## Distance to the site's neighbours, change in volume per atom and substitution energy of point defects in crystals that contain sodium

11 point defects in crystals that contain sodium. Columns: distance to the site's neighbours, change in volume per atom and substitution energy. Values calculated with MACE-MPA-0, run in MACE.

```
crystal,crystal structure,defect,mean distance to neighbours (Å),change in volume (%),substitution energy (eV)
Na3BN2,P2_1/c,"Si-doped, cell of 24 atoms",1.65,6.23,2.0
Na2TaNbO6,R3,"N-doped, cell of 30 atoms",2.00,0.79,4.6
KNaMg2As2,Pmm2,"Si-doped, −1.5% biaxial strain in the (100) plane, cell of 24 atoms",2.70,0.43,1.9
NaAu2,cubic Laves,"Ag-doped, cell of 24 atoms",2.82,0.13,0.3
NaCrSe2,R-3m,"V-doped, cell of 28 atoms",2.60,0.12,-0.3
Na2BiSbO6,R3,"Cd-doped, cell of 40 atoms",2.43,-0.28,0.8
NaBi,P4/mmm,"Zr-doped, cell of 32 atoms",3.36,-0.61,0.5
NaSnP,P6_3mc,"Al-doped, cell of 24 atoms",2.38,-0.79,0.0
NaTlO2,R-3m,"Cd-doped, cell of 28 atoms",2.37,-0.88,-0.1
Na3SbSeS3,R3m,"Mo-doped, cell of 32 atoms",2.27,-1.50,-0.7
NaCaSiHO4,P2_1,"Mg-doped, cell of 32 atoms",2.30,-1.97,0.0
```

- Of all entries, Si-doped Na3BN2 has the largest change in volume per atom and Mg-doped NaCaSiHO4 the smallest (6.23 % and −1.97 %).
- In most rows a larger change in volume per atom goes with a higher substitution energy.
- V-doped NaCrSe2 vs Al-doped NaSnP: the change in volume per atom of V-doped NaCrSe2 is larger (0.12 % vs −0.79 %), its substitution energy lower (−0.3 eV vs 0.0 eV). Contrary to the trend.